### Crystals that contain magnesium: mean nearest-neighbour distance, effective electron mass and band gap

The table lists mean nearest-neighbour distance, effective electron mass and band gap for 6 crystals that contain magnesium, calculated with PBEsol in Quantum ESPRESSO.

| crystal | structure | mean nearest-neighbour distance (Å) | electron mass (mₑ) | band gap (eV) |
|---|---|---|---|---|
| MgHfO3 | R32 | 2.0421 | 0.69 | 4.7 |
| Mg2ScNbO6 | Pmm2 | 1.9136 | 0.48 | 2.6 |
| MgH2 | rutile | 1.9253 | 0.48 | 3.5 |
| SrMg2Sb2 | P-3m1 | 2.9557 | 0.29 | 0.9 |
| Mg3ZnCd2O6 | P1 | 2.0008 | 0.23 | 1.3 |
| CaMg2Bi2 | P-3m1 | 2.9887 | 0.04 | 0.5 |

The largest band gap in the table belongs to MgHfO3 (4.7 eV), the smallest to CaMg2Bi2 (0.5 eV). Where the band gap is larger, the effective electron mass is usually larger too. The tendency does not hold for Mg3ZnCd2O6 compared with SrMg2Sb2. With band gap values of 1.3 eV and 0.9 eV, their effective electron masses are 0.23 mₑ and 0.29 mₑ, so the effective electron mass of Mg3ZnCd2O6 is smaller.